Using rev-vdW-DF2 in VASP, we calculated the mean nearest-neighbour distance and band gap of 9 crystals of space group Cmcm that contain chlorine, and the results are listed below.

| crystal | mean nearest-neighbour distance (Å) | band gap (eV) |
|---|---|---|
| AgCl | 2.73 | 0.4 |
| CoBr2Cl | 2.32 | 0.6 |
| CuBiSCl2 | 2.56 | 0.7 |
| CuBiSeCl2 | 2.63 | 0.7 |
| AgBiSCl2 | 2.65 | 1.1 |
| AgBiSeCl2 | 2.73 | 1.1 |
| InCl | 2.87 | 1.2 |
| AgBiTeCl2 | 2.85 | 1.6 |
| TlCl | 3.00 | 2.3 |

The table spans band gap values from 0.4 eV for AgCl up to 2.3 eV for TlCl. In most cases, the crystals with a larger band gap also show a larger mean nearest-neighbour distance. Exceptions exist. Take CuBiSCl2: its band gap, 0.7 eV, is larger than that of AgCl, 0.4 eV. Yet its mean nearest-neighbour distance, 2.56 Å, is smaller than that of AgCl, 2.73 Å. Calculations of this kind say nothing about whether all these crystals can be made. Some of them exist only as predictions.